For 18 films with (001) faces, the mean nearest-neighbour distance and surface energy were calculated with SevenNet-l3i5. The calculations were run in SevenNet 0.13.0, and the results are collected in the table.

| crystal | crystal structure | film | mean nearest-neighbour distance (Å) | surface energy (J/m²) |
|---|---|---|---|---|
| BaSn(001) | Cmcm | 11.8 Å | 3.32 | 0.3 |
| Al(001) | fcc | 10.0 Å | 2.84 | 0.8 |
| Pt(001) | fcc | 21.8 Å | 2.80 | 1.6 |
| Ir(001) | fcc | 15.3 Å | 2.69 | 2.7 |
| Ni3Ru(001) | Pmmn | 8.6 Å | 2.48 | 2.4 |
| FeTe2(001) | Pnnm | 9.7 Å | 2.46 | 0.6 |
| Co5Ni(001) | P2/m | 6.0 Å | 2.44 | 2.5 |
| Co(001) | fcc | 12.1 Å | 2.44 | 2.1 |
| Mn2SiGe(001) | P2_1 | 4.6 Å | 2.41 | 1.5 |
| Zr2HfCN2(001) | Immm | 4.9 Å | 2.23 | 2.0 |
| HfN(001) | rock salt | 18.2 Å | 2.22 | 1.4 |
| Ti2NbCN2(001) | Immm | 18.3 Å | 2.13 | 2.1 |
| MgZnO2(001) | I4_1/amd | 6.4 Å | 2.12 | 0.7 |
| ZrO2(001) | P4_2/mnm | 8.1 Å | 2.03 | 1.7 |
| LiTiO2(001) | I4_1/amd | 4.2 Å | 2.01 | 0.8 |
| YNbO4(001) | P2/c | 5.3 Å | 1.95 | 0.7 |
| RuO2(001) | rutile | 10.8 Å | 1.93 | 2.0 |
| SiO2(001) | P4_12_12 | 10.6 Å | 1.60 | 1.9 |

Among the listed crystals, the surface energy is highest for Ir(001), at 2.7 J/m², and lowest for BaSn(001), at 0.3 J/m². The mean nearest-neighbour distance cannot be told from the surface energy here, since no clear relation between the two is found.